**Computed volume per atom and formation energy: crystals that contain zirconium**

In this example we computed the volume per atom and formation energy of 11 crystals that contain zirconium. Every calculation used LDA and was run in Quantum ESPRESSO 7.5.

| crystal | structure | volume per atom (Å³) | formation energy (eV/atom) |
|---|---|---|---|
| ZrReB4 | P-6m2 | 9.61 | -0.40 |
| ZrTiMo2N4 | Pmm2 | 9.93 | -1.33 |
| ZrNbO4 | P-4m2 | 10.39 | -3.29 |
| ZrWN2 | Pmm2 | 10.72 | -1.35 |
| ZrHfCN | R3m | 11.83 | -1.64 |
| ZrCo6Si2Ge4 | P-6m2 | 12.08 | -0.52 |
| SrCaZr2O6 | P4/mmm | 13.60 | -3.55 |
| Zr3C2 | R3m | 15.04 | -0.78 |
| Zr2HfTiSi4 | Pmm2 | 16.40 | -0.59 |
| ZrS | P4/nmm | 16.94 | -1.75 |
| ZrSe2 | CdI2 type | 23.39 | -1.35 |

We also compared the formation energy with the volume per atom, but in this table the two showed no clear relation. Of all the crystals, ZrReB4 had the highest formation energy (-0.40 eV/atom), while SrCaZr2O6 had the lowest (-3.55 eV/atom).

We should add that not every crystal in this list is known to be makeable. Calculations like ours do not show this, and some of the crystals exist only on paper.